### Computed band gap and mean nearest-neighbour distance for crystals that contain scandium

For 13 crystals that contain scandium I have computed the band gap and mean nearest-neighbour distance with PBE, using VASP. The results are collected in the table below.

| crystal | band gap (eV) | mean nearest-neighbour distance (Å) |
|---|---|---|
| YScSi2O7 (C2/m) | 4.5 | 1.740 |
| Sc3InO6 (Pc) | 3.6 | 2.095 |
| ScTa2InO8 (P2) | 3.5 | 1.974 |
| Sc3AlInN5 (Imm2) | 1.1 | 2.182 |
| ScAlN2 (I4_1/amd) | 1.0 | 2.046 |
| Y2Sc3AlN6 (C2) | 0.5 | 2.181 |
| Y2ScInN4 (I4/mmm) | 0.5 | 2.333 |
| YSc2AlN4 (Cm) | 0.4 | 2.150 |
| ScHf3 (P6_3/mmc) | 0.0 | 3.133 |
| Sc2TaNbRu4Si4 (Pm) | 0.0 | 2.535 |
| Li2ScNbRh4 (R-3m) | 0.0 | 2.619 |
| ScInGeTe4 (Cmme) | 0.0 | 2.959 |
| Sc2ZnPt (Heusler) | 0.0 | 2.875 |

The largest mean nearest-neighbour distance in the table belongs to ScHf3 and the smallest to YScSi2O7. I find that mean nearest-neighbour distance and band gap tend to move in opposite directions: where the mean nearest-neighbour distance is larger, the band gap is usually smaller. Consider Sc3AlInN5 and YSc2AlN4. The mean nearest-neighbour distance is 2.182 Å for Sc3AlInN5 and 2.150 Å for YSc2AlN4, so Sc3AlInN5 has the larger mean nearest-neighbour distance. Its band gap, however, is larger: 1.1 eV, as against 0.4 eV.